Using VASP 6.6.1 with SCAN, we obtained the mean nearest-neighbour distance, density and density of states near the Fermi level of 15 crystals that contain palladium, listed below. We list the mean atomic mass for reference. It follows from the formula.

```json
[
  {"crystal": "TaPd (P4/nmm)", "mean nearest-neighbour distance (Å)": 2.676, "density (g/cm³)": 14.79, "DOS within 0.2 eV of the Fermi level (states/eV per atom)": 0.5, "mean atomic mass (u)": 143.7},
  {"crystal": "TiPdGe (P4/nmm)", "mean nearest-neighbour distance (Å)": 2.576, "density (g/cm³)": 7.99, "DOS within 0.2 eV of the Fermi level (states/eV per atom)": 0.7, "mean atomic mass (u)": 75.6},
  {"crystal": "CuPd (CsCl type)", "mean nearest-neighbour distance (Å)": 2.568, "density (g/cm³)": 10.82, "DOS within 0.2 eV of the Fermi level (states/eV per atom)": 0.9, "mean atomic mass (u)": 85.0},
  {"crystal": "LaPd5 (P6/mmm)", "mean nearest-neighbour distance (Å)": 2.746, "density (g/cm³)": 10.19, "DOS within 0.2 eV of the Fermi level (states/eV per atom)": 0.8, "mean atomic mass (u)": 111.8},
  {"crystal": "HfPd (CsCl type)", "mean nearest-neighbour distance (Å)": 2.838, "density (g/cm³)": 13.44, "DOS within 0.2 eV of the Fermi level (states/eV per atom)": 0.8, "mean atomic mass (u)": 142.5},
  {"crystal": "YPd2Si2 (I4/mmm)", "mean nearest-neighbour distance (Å)": 2.532, "density (g/cm³)": 7.11, "DOS within 0.2 eV of the Fermi level (states/eV per atom)": 0.5, "mean atomic mass (u)": 71.6},
  {"crystal": "AlPd (CsCl type)", "mean nearest-neighbour distance (Å)": 2.626, "density (g/cm³)": 7.95, "DOS within 0.2 eV of the Fermi level (states/eV per atom)": 0.3, "mean atomic mass (u)": 66.7},
  {"crystal": "CaPd2 (cubic Laves)", "mean nearest-neighbour distance (Å)": 2.855, "density (g/cm³)": 7.55, "DOS within 0.2 eV of the Fermi level (states/eV per atom)": 0.5, "mean atomic mass (u)": 84.3},
  {"crystal": "Li2MgMnPd4 (R-3m)", "mean nearest-neighbour distance (Å)": 2.608, "density (g/cm³)": 7.70, "DOS within 0.2 eV of the Fermi level (states/eV per atom)": 0.2, "mean atomic mass (u)": 64.9},
  {"crystal": "Pd6SiGe2 (P-6)", "mean nearest-neighbour distance (Å)": 2.460, "density (g/cm³)": 10.24, "DOS within 0.2 eV of the Fermi level (states/eV per atom)": 0.2, "mean atomic mass (u)": 90.2},
  {"crystal": "FePd3 (Cu3Au type)", "mean nearest-neighbour distance (Å)": 2.717, "density (g/cm³)": 10.98, "DOS within 0.2 eV of the Fermi level (states/eV per atom)": 0.6, "mean atomic mass (u)": 93.8},
  {"crystal": "CaPd2Ge2 (I4/mmm)", "mean nearest-neighbour distance (Å)": 2.644, "density (g/cm³)": 7.14, "DOS within 0.2 eV of the Fermi level (states/eV per atom)": 0.5, "mean atomic mass (u)": 79.6},
  {"crystal": "LiAl2Pd (Heusler)", "mean nearest-neighbour distance (Å)": 2.611, "density (g/cm³)": 5.07, "DOS within 0.2 eV of the Fermi level (states/eV per atom)": 0.2, "mean atomic mass (u)": 41.8},
  {"crystal": "LaPd2Ge2 (I4/mmm)", "mean nearest-neighbour distance (Å)": 2.677, "density (g/cm³)": 8.62, "DOS within 0.2 eV of the Fermi level (states/eV per atom)": 0.5, "mean atomic mass (u)": 99.4},
  {"crystal": "PdRh (P4/mmm)", "mean nearest-neighbour distance (Å)": 2.705, "density (g/cm³)": 12.31, "DOS within 0.2 eV of the Fermi level (states/eV per atom)": 1.6, "mean atomic mass (u)": 104.7}
]
```

At the two ends of the density range sit TaPd, with 14.79 g/cm³, and LiAl2Pd, with 5.07 g/cm³. Crystals with a higher density tend to have a higher mean atomic mass as well. CuPd and LaPd2Ge2 go against this trend: CuPd has the higher density of the two (10.82 g/cm³ against 8.62 g/cm³), yet its mean atomic mass is lower (85.0 u against 99.4 u). LaPd2Ge2 has heavier atoms than CuPd, yet it is less dense. The reason is the volume per atom, 19.16 Å³ for LaPd2Ge2 against 13.04 Å³ for CuPd.